### Volume per atom and density of crystals that contain iridium

Below you'll find the volume per atom and density of 13 crystals that contain iridium. Everything was calculated in VASP 6.6.1 at the rSCAN level. The mean atomic mass is fixed by the formula alone and isn't an output of the calculations.

| crystal | structure | volume per atom (Å³) | mean atomic mass (u) | density (g/cm³) |
|---|---|---|---|---|
| Pd3Ir3Si2Ge | P-6 | 14.5 | 114 | 13.07 |
| IrMo | P-3m1 | 15.1 | 144 | 15.85 |
| PdIrGe2 | Pmc2_1 | 15.9 | 111 | 11.61 |
| AlIr | CsCl type | 13.4 | 110 | 13.57 |
| Al4GaIr5 | P4/mmm | 13.5 | 114 | 13.98 |
| IrS2 | rutile | 17.6 | 85 | 8.05 |
| Ta2IrW | Heusler | 16.4 | 184 | 18.70 |
| IrMo | WC type | 14.8 | 144 | 16.16 |
| Ni2PtIrSi2Ge2 | Pm | 14.0 | 88 | 10.46 |
| NiIrSi2 | Pmm2 | 12.5 | 77 | 10.16 |
| IrSe2 | rutile | 20.8 | 117 | 9.30 |
| Ag3Ir3W4Mo2 | Pm | 15.3 | 152 | 16.48 |
| LiIn2Ir | Heusler | 17.0 | 107 | 10.45 |

Of all the crystals listed, Ta2IrW comes out with the highest density, 18.70 g/cm³, while IrS2 has the lowest, 8.05 g/cm³. There's a general trend here: the higher the density, the higher the mean atomic mass, more or less. It doesn't hold for AlIr compared with IrSe2. Its density is higher (13.57 g/cm³ against 9.30 g/cm³), yet its mean atomic mass, at 110 u, is lower than that of IrSe2, at 117 u. Even though the atoms of IrSe2 are heavier, it is the less dense of the two, because they take up more room: 20.8 Å³ per atom against 13.4 Å³ for AlIr. If you split off the 3 crystals that contain molybdenum, their average density is 16.16 g/cm³, compared with 11.94 g/cm³ for the others.